For 10 point defects in crystals that contain tellurium we calculated the maximum shift of a host atom and density of states near the Fermi level with r2SCAN, using VASP 6.6.1. The results are collected in the table below.

| crystal | crystal structure | defect | max. shift of a host atom (Å) | DOS within 0.4 eV of the Fermi level (states/eV per atom) |
|---|---|---|---|---|
| Bi2TeO2 | I4/mmm | Te interstitial, cell of 26 atoms | 0.8 | 0.03 |
| CdSnTeSe | R3m | Se vacancy, cell of 27 atoms | 0.6 | 0.12 |
| Tl5Te3 | I4/mcm | Tl-on-Te antisite (8-fold site), cell of 32 atoms | 0.4 | 0.18 |
| GaInTe2 | R-3m | Ga interstitial, cell of 29 atoms | 1.1 | 0.39 |
| GaIn2Te3 | P-3m1 | In interstitial, cell of 25 atoms | 3.1 | 0.40 |
| SbTe2I | Pmma | Sb vacancy, cell of 31 atoms | 0.5 | 0.41 |
| ReMoTe2S2 | Imm2 | Te-on-S antisite (next to 2 Mo and 1 Re), cell of 24 atoms | 0.1 | 0.42 |
| ThSbTe | P4/nmm | Sb vacancy, cell of 23 atoms | 0.2 | 0.45 |
| PdTe | NiAs type | Pd interstitial, cell of 33 atoms | 0.2 | 0.51 |
| Ti5Te4 | I4/m | Ti vacancy (12-fold site), cell of 26 atoms | 0.1 | 0.84 |

The highest density of states near the Fermi level in the table is that of the Ti vacancy in Ti5Te4 (0.84 states/eV per atom), and the lowest is that of the Te interstitial in Bi2TeO2 (0.03 states/eV per atom). A larger maximum shift of a host atom is, on the whole, accompanied by a lower density of states near the Fermi level. The comparison of the In interstitial in GaIn2Te3 with the Se vacancy in CdSnTeSe runs counter to this trend. Although the In interstitial in GaIn2Te3 has the larger maximum shift of a host atom of the two (3.1 Å against 0.6 Å), its density of states near the Fermi level is higher (0.40 states/eV per atom against 0.12 states/eV per atom).